Computed formation energy and density of states near the Fermi level of crystals that contain cobalt

The table lists the formation energy and density of states near the Fermi level of 12 crystals that contain cobalt, which we calculate with PBE in Quantum ESPRESSO 7.5.

| crystal | formation energy (eV/atom) | DOS within 0.2 eV of the Fermi level (states/eV per atom) |
|---|---|---|
| TiCo (WC type) | 0.002 | 1.4 |
| Al5Co3Ir2 (P-6m2) | −0.004 | 1.0 |
| NbCo3 (P6_3/mmc) | −0.153 | 1.0 |
| TiTaCo6 (P-6m2) | −0.193 | 1.1 |
| TiTaCo6 (P4/mmm) | −0.239 | 1.1 |
| LaAl2Co (Cmmm) | −0.401 | 1.0 |
| CoNi2Si6 (I4/mmm) | −0.407 | 0.2 |
| CoNiPtSi6 (I4mm) | −0.422 | 0.2 |
| Co2NiSi6 (P-3m1) | −0.453 | 0.2 |
| CoNiSi2 (Pmn2_1) | −0.508 | 0.4 |
| Al3Co2Rh (P-3m1) | −0.713 | 0.4 |
| Zr2VCo3Si3 (Amm2) | −0.717 | 0.8 |

The formation energy and the density of states near the Fermi level tend to move together: where the formation energy is higher, the density of states near the Fermi level is usually higher too. CoNi2Si6 departs from this tendency. Its formation energy is higher than that of Zr2VCo3Si3 (−0.407 eV/atom against −0.717 eV/atom), but its density of states near the Fermi level is lower (0.2 states/eV per atom against 0.8 states/eV per atom). Averaging over the 3 crystals that contain titanium, we obtain a formation energy of −0.143 eV/atom. The remaining crystals average −0.420 eV/atom.